We calculated the minimum direct gap and volume per atom of 10 crystals that contain silver with PBEsol, using VASP 6.6.1, and collect the results in the table below.

| crystal | structure | minimum direct gap (eV) | volume per atom (Å³) |
|---|---|---|---|
| ZnCuAgSiSe4 | I-4 | 0.3 | 22.170 |
| NbVAg2O6 | Fm-3m | 0.4 | 11.348 |
| Ag5AsS4 | Cmc2_1 | 0.7 | 19.616 |
| LiAg3O2 | Ibam | 0.8 | 13.632 |
| YAgSO | R3m | 1.1 | 16.960 |
| BaAgSeF | P4/nmm | 1.3 | 21.450 |
| Ag5PS4I2 | Amm2 | 1.3 | 22.970 |
| LaAgSO | P4/nmm | 1.3 | 17.941 |
| Na4AgCl5 | Immm | 2.9 | 21.490 |
| LiAl2AgO4 | P-6m2 | 3.1 | 10.369 |

Values of the minimum direct gap span the interval between 0.3 eV, found for ZnCuAgSiSe4, and 3.1 eV, found for LiAl2AgO4. The minimum direct gap and the volume per atom vary largely independently of one another in the present data.